**Results for crystals that contain tellurium: effective electron mass, density, band gap and volume per atom**

Calculations with PBE in VASP gave the effective electron mass, density, band gap and volume per atom shown below for 8 crystals that contain tellurium.

| crystal | electron mass (mₑ) | density (g/cm³) | band gap (eV) | volume per atom (Å³) |
|---|---|---|---|---|
| Cd5Te3Se2 (I-4m2) | 0.047 | 5.457 | 0.43 | 33.558 |
| ZnBe2CdTeSe3 (Pmm2) | 0.151 | 5.061 | 0.96 | 22.982 |
| BiSbTe2Se (Cm) | 0.112 | 6.553 | 0.37 | 33.698 |
| CaAl4PbTe8 (P422) | 0.254 | 5.010 | 1.38 | 32.574 |
| Pb8Te3Se3S2 (Pm) | 0.505 | 6.314 | 0.75 | 38.486 |
| Te7Se2 (P1) | 0.078 | 5.813 | 0.31 | 33.362 |
| Ge4SnTe4S (R3m) | 0.277 | 5.696 | 0.58 | 27.744 |
| Hf4Te3SO20 (Pm) | 0.891 | 4.819 | 1.47 | 17.829 |

Sorting by band gap shows a tendency: a larger band gap is usually paired with a lower density. One exception is Pb8Te3Se3S2 against Cd5Te3Se2: Pb8Te3Se3S2 has the larger band gap (0.75 eV against 0.43 eV), yet its density is higher (6.314 g/cm³ against 5.457 g/cm³).

The band gap is largest for Hf4Te3SO20, at 1.47 eV, and smallest for Te7Se2, at 0.31 eV. Mean band gap: 0.56 eV for the 5 crystals that contain selenium, 1.14 eV for the rest. Band gaps calculated with PBE are usually smaller than measured ones.